# Band gap and density for crystals of space group I-4m2 that contain antimony

The data cover 13 crystals of space group I-4m2 that contain antimony. Their band gap and density were computed in CP2K at the PBE+D3 level. Some crystals in this list exist only on paper. The calculations do not show whether they can be made.

| crystal | band gap (eV) | density (g/cm³) |
|---|---|---|
| Ga4InSb5 | 0.00 | 5.4 |
| Ca4SbBr2N | 1.54 | 3.5 |
| Al2SbP2N | 0.00 | 3.8 |
| Cd4SbBr2N | 0.00 | 6.4 |
| Zn4SbBr2N | 0.00 | 5.8 |
| In3SbAs2 | 0.00 | 5.4 |
| AlGa2SbAs2 | 0.21 | 4.8 |
| Al3Ga4SbAs6 | 0.61 | 4.5 |
| Al3SbAs2 | 1.14 | 3.9 |
| Al3SbP2 | 1.09 | 3.1 |
| Ga3SbAs2 | 0.00 | 5.2 |
| GaIn2Sb3 | 0.00 | 5.4 |
| Al3Sb2As | 1.02 | 4.0 |

As a rule, a higher density comes with a smaller band gap. The trend is clear but not strict. Against the trend, the band gap of AlGa2SbAs2 is larger than that of Al2SbP2N, at 0.21 eV against 0.00 eV. This holds although the density of AlGa2SbAs2 is higher, at 4.8 g/cm³ against 3.8 g/cm³. Among these crystals, the density is highest for Cd4SbBr2N (6.4 g/cm³). It is lowest for Al3SbP2 (3.1 g/cm³).